# Computed minimum direct gap and effective electron mass for crystals of space group C2/m

The following table holds calculated minimum direct gap and effective electron mass for 7 crystals of space group C2/m. GPAW was used with PBEsol+D3(BJ) for all of them. The crystal structures were relaxed beforehand with r2SCAN+D3(BJ).

| crystal | minimum direct gap (eV) | electron mass (mₑ) |
|---|---|---|
| Hg3Bi2S2Cl8 | 2.955 | 1.730 |
| Mg3Bi2S2Cl8 | 2.021 | 0.934 |
| Cd3Bi2S2Cl8 | 2.673 | 0.758 |
| Zn3Bi2S2Cl8 | 2.690 | 0.701 |
| BiBr3 | 2.611 | 0.623 |
| AlSe | 1.956 | 0.422 |
| GaSe | 1.426 | 0.275 |

Hg3Bi2S2Cl8 has the largest minimum direct gap, with 2.955 eV. GaSe has the smallest, with 1.426 eV. The effective electron mass and the minimum direct gap tend to rise together. There may be exceptions. The tendency does not hold for Mg3Bi2S2Cl8 and Zn3Bi2S2Cl8. The effective electron mass of Mg3Bi2S2Cl8 is 0.934 mₑ, that of Zn3Bi2S2Cl8 is 0.701 mₑ. The minimum direct gap of Mg3Bi2S2Cl8 is 2.021 eV, that of Zn3Bi2S2Cl8 is 2.690 eV, so it is smaller for Mg3Bi2S2Cl8. Averaged over the 4 crystals that contain sulfur, the minimum direct gap is 2.585 eV. Averaged over the others, it is 1.998 eV.